**Crystals of space group I4/mmm: volumes per atom**

The following table gives volumes per atom for 8 crystals of space group I4/mmm. The values were obtained from PBE calculations performed with VASP 6.6.1. The values of mean atomic mass derive from the composition, not from the calculations.

| crystal | volume per atom (Å³) | mean atomic mass (u) |
|---|---|---|
| NaEuC4 | 25.39 | 37 |
| Ge3SnTe4 | 28.64 | 106 |
| Zn3In4O | 36.96 | 84 |
| AlC | 9.77 | 19 |
| CaBi2 | 36.65 | 153 |
| PdGe | 17.62 | 90 |
| TiB3 | 8.37 | 20 |
| BaZn | 42.50 | 101 |

Volume per atom and mean atomic mass broadly go together in this set, with a larger volume per atom usually matched by a higher mean atomic mass. The tendency does not hold for Zn3In4O and Ge3SnTe4. Although Zn3In4O has a larger volume per atom (36.96 Å³, against 28.64 Å³ for Ge3SnTe4), its mean atomic mass of 84 u is lower than the 106 u of Ge3SnTe4. BaZn and CaBi2 also do not follow the trend. The volume per atom is larger for BaZn (42.50 Å³) than for CaBi2 (36.65 Å³), while the mean atomic mass of BaZn (101 u) is lower than that of CaBi2 (153 u). Of all entries, the volume per atom is largest for BaZn, at 42.50 Å³, and smallest for TiB3, at 8.37 Å³.